### Calculated band gap and volume per atom for crystals of space group C2/m that contain oxygen

For 11 crystals of space group C2/m that contain oxygen, band gap and volume per atom were calculated with PBE using VASP. The results are tabulated below.

| crystal | band gap (eV) | volume per atom (Å³) |
|---|---|---|
| O | 0.0 | 12.5 |
| MgZn4O | 0.0 | 19.7 |
| Li2AlO | 0.0 | 12.7 |
| Nb2Si2O | 0.0 | 14.3 |
| Ge4Bi2O | 0.0 | 22.2 |
| Sb2Te4O | 0.0 | 37.5 |
| Mg2CdO3 | 1.9 | 11.0 |
| SiGe3O8 | 1.9 | 9.3 |
| CdSb2O4 | 2.1 | 17.2 |
| Na3AlO3 | 2.5 | 14.3 |
| La2O3 | 3.5 | 17.0 |

In this set, the band gap does not follow the volume per atom in any clear way. The largest volume per atom is found for Sb2Te4O and the smallest volume per atom for SiGe3O8, at 37.5 Å³ and 9.3 Å³. As is usual for PBE, the calculated band gaps tend to fall below measured values. With PBE, volumes usually come out slightly large and densities correspondingly slightly low.